## Table of Fermi velocity, net spin moment per atom and degree of spin polarisation near the Fermi level for crystals of space group R-3m

We calculated the Fermi velocity, net spin moment per atom and degree of spin polarisation near the Fermi level of 6 crystals of space group R-3m with vdW-DF2, using SIESTA, and list them in the following table. The structures had been relaxed with PBE before these calculations. The mean atomic mass was obtained from the formula of each crystal, not calculated.

```json
[
  {"crystal": "FeRu", "mean Fermi velocity (×10⁵ m/s)": 4.1, "mean atomic mass (u)": 78.5, "net moment per atom (μB)": 1.1, "degree of spin polarisation (%)": 5},
  {"crystal": "CoIr", "mean Fermi velocity (×10⁵ m/s)": 4.0, "mean atomic mass (u)": 125.6, "net moment per atom (μB)": 0.9, "degree of spin polarisation (%)": 14},
  {"crystal": "CoRu", "mean Fermi velocity (×10⁵ m/s)": 4.1, "mean atomic mass (u)": 80.0, "net moment per atom (μB)": 0.6, "degree of spin polarisation (%)": 19},
  {"crystal": "CoRh", "mean Fermi velocity (×10⁵ m/s)": 3.6, "mean atomic mass (u)": 80.9, "net moment per atom (μB)": 1.1, "degree of spin polarisation (%)": 33},
  {"crystal": "CoAg", "mean Fermi velocity (×10⁵ m/s)": 3.6, "mean atomic mass (u)": 83.4, "net moment per atom (μB)": 0.8, "degree of spin polarisation (%)": 71},
  {"crystal": "CoPd", "mean Fermi velocity (×10⁵ m/s)": 3.5, "mean atomic mass (u)": 82.7, "net moment per atom (μB)": 1.1, "degree of spin polarisation (%)": 77}
]
```

Across the table, a higher degree of spin polarisation near the Fermi level generally occurs with a lower Fermi velocity. CoRu runs against this trend: its degree of spin polarisation near the Fermi level is higher than that of CoIr (19 % against 14 %), yet its Fermi velocity is higher (4.1 ×10⁵ m/s against 4.0 ×10⁵ m/s).